## Table of formation energy, volume per atom and density for crystals that contain silicon

This entry gives formation energy, volume per atom and density for 9 crystals that contain silicon. The values come from PBE calculations in Quantum ESPRESSO 7.5. The mean atomic mass is not a calculated result. It follows from the formula.

| crystal | structure | mean atomic mass (u) | formation energy (eV/atom) | volume per atom (Å³) | density (g/cm³) |
|---|---|---|---|---|---|
| SiO2 | P3_221 | 20.03 | -2.793 | 13.372 | 2.49 |
| Ti5SiN8 | I-4 | 27.11 | -1.186 | 12.332 | 3.65 |
| Ag4SiCO6 | C2 | 47.30 | -0.887 | 16.245 | 4.83 |
| Ag6WSiO8 | R3 | 61.70 | -1.045 | 15.939 | 6.43 |
| HfSi2SnO8 | Immm | 40.11 | -2.392 | 10.286 | 6.48 |
| Ni2RuMo3Si3 | P3m1 | 65.62 | -0.042 | 15.188 | 7.17 |
| CoNiSi | P3m1 | 48.57 | -0.418 | 10.798 | 7.47 |
| Nb6SiAs | Pm-3 | 82.56 | -0.373 | 16.834 | 8.14 |
| Hf2SiN4 | I-42d | 63.01 | -1.393 | 12.552 | 8.34 |

Formation energy ranges from -2.793 eV/atom for SiO2 to -0.042 eV/atom for Ni2RuMo3Si3. The formation energy follows the mean atomic mass in most cases. A higher mean atomic mass tends to mean a higher formation energy. An example that breaks the trend is Hf2SiN4, whose mean atomic mass of 63.01 u is higher than the 47.30 u of Ag4SiCO6, but whose formation energy of -1.393 eV/atom is lower than the -0.887 eV/atom of Ag4SiCO6. Crystals that contain oxygen number 4. On average their formation energy is -1.779 eV/atom. For the remaining crystals it is -0.682 eV/atom. PBE tends to overestimate volumes slightly. This makes the densities slightly too low.